# Table of effective hole mass and electron affinity for single layers that contain sulfur

Calculated values of effective hole mass and electron affinity for 10 single layers that contain sulfur follow. Method: r2SCAN+D3(BJ). Program: VASP.

```
crystal	hole mass (mₑ)	electron affinity (eV)
Bi2Sb2Te5S	0.46	4.34
WSeS	0.41	3.73
ZrHfSn2S8	0.38	5.27
ZrHfS4	0.27	5.19
Bi2Te2S	0.35	4.42
Cu2SO4	2.11	3.04
W2MoS6	0.61	4.17
GaInSeS	0.66	4.06
Mo2TeS3	3.48	4.02
ZnPS3	0.50	3.52
```

Mo2TeS3 has the largest effective hole mass in the table (3.48 mₑ), ZrHfS4 the smallest effective hole mass (0.27 mₑ). Effective hole mass and electron affinity tend to run opposite ways: a larger effective hole mass mostly means a smaller electron affinity. W2MoS6 and WSeS run against the tendency. W2MoS6 has the larger effective hole mass, 0.61 mₑ against 0.41 mₑ, yet the larger electron affinity, 4.17 eV against 3.73 eV.